## Crystals of space group P6/mmm: calculated Grüneisen parameter and density

For 7 crystals of space group P6/mmm, the Grüneisen parameter and density were obtained from PET-OMAD-S calculations in UPET and are collected in the following table.

| crystal | Grüneisen parameter at 300 K | density (g/cm³) |
|---|---|---|
| YRu3B2 | 2.0 | 8.9 |
| Mg3ScB8 | 1.1 | 3.0 |
| Hf3TaB8 | 1.6 | 11.7 |
| YCo3B2 | 1.6 | 7.6 |
| Mg3TiB8 | 0.7 | 3.1 |
| SrZn5 | 1.9 | 6.5 |
| Y3ZrB8 | 1.5 | 5.4 |

Of all entries, YRu3B2 shows the largest Grüneisen parameter (2.0) and Mg3TiB8 the smallest (0.7). A larger Grüneisen parameter is generally accompanied by a higher density, although the trend is not strict. This tendency does not hold for SrZn5 and Hf3TaB8. Although SrZn5 has the larger Grüneisen parameter of the two (1.9 against 1.6), its density, 6.5 g/cm³, is lower than that of Hf3TaB8, 11.7 g/cm³.